For 12 crystals of three elements, the electron mean free path at 300 K, mean nearest-neighbour distance and phonon-limited resistivity at 300 K were calculated with r2SCAN, using the unnamed code, and are given below.

| crystal | structure | electron mean free path at 300 K (nm) | mean nearest-neighbour distance (Å) | resistivity from phonons at 300 K (μΩ cm) |
|---|---|---|---|---|
| AlWC2 | P-6m2 | 16.60 | 2.025 | 8.78 |
| NiPdSi2 | Pmm2 | 11.05 | 2.355 | 13.71 |
| V2Si3Ge | Amm2 | 10.25 | 2.559 | 12.19 |
| TaSiC2 | P3m1 | 2.25 | 1.963 | 76.49 |
| Hf4CN3 | I4/mmm | 7.69 | 2.258 | 13.83 |
| Sc3AlN | Pm-3m | 8.72 | 2.384 | 22.89 |
| TiAl5Cu | P4/mmm | 5.13 | 2.559 | 21.72 |
| HfTaSi | Ima2 | 5.30 | 2.651 | 28.23 |
| TaNb2W5 | I4/mmm | 22.22 | 2.780 | 4.03 |
| Hf2InC | P6_3/mmc | 16.43 | 2.484 | 12.38 |
| NbVMo2 | F-43m | 10.85 | 2.722 | 6.50 |
| V2GaC | P6_3/mmc | 5.73 | 2.180 | 21.96 |

The highest phonon-limited resistivity at 300 K in the table, 76.49 μΩ cm, was found for TaSiC2. The lowest, 4.03 μΩ cm, was found for TaNb2W5. In most cases, a higher phonon-limited resistivity at 300 K went with a shorter electron mean free path at 300 K. NiPdSi2 and V2Si3Ge went against this. With a phonon-limited resistivity at 300 K of 13.71 μΩ cm, NiPdSi2 exceeded V2Si3Ge, at 12.19 μΩ cm, yet the electron mean free path at 300 K of NiPdSi2 was 11.05 nm and thus longer than the 10.25 nm of V2Si3Ge. A mean phonon-limited resistivity at 300 K of 36.25 μΩ cm was found for the 3 crystals that contain tantalum, compared with 14.88 μΩ cm for the remaining ones.